**Crystals that contain manganese and their net spin moments per atom**

We consider here 7 crystals that contain manganese, whose net spin moments per atom were computed with LDA in SIESTA and are listed in the table that follows. All structures had been relaxed beforehand at the r2SCAN level. The mean atomic mass depends only on the formula and is therefore not a calculated quantity.

```
crystal	net moment per atom (μB)	mean atomic mass (u)
MnFeP (P-62m)	1.388	47.25
MnCoAuGe (F-43m)	1.271	95.87
MnFeNi3Pd3 (P4mm)	1.156	75.77
Cs2MnTe2 (Ibam)	1.000	115.19
MnNi6Pt5 (P4/mmm)	0.681	115.21
BaSrMn2O6 (P-6m2)	0.589	43.08
MnNi6Sn (Fm-3m)	0.552	65.73
```

At 1.388 μB, the net spin moment per atom of MnFeP is the largest in the table, whereas that of MnNi6Sn, at 0.552 μB, is the smallest. The mean atomic mass does not appear to follow the net spin moment per atom in any consistent way here.

The calculations leave open whether every crystal considered here can be produced, and certain of them are known only as hypothetical structures.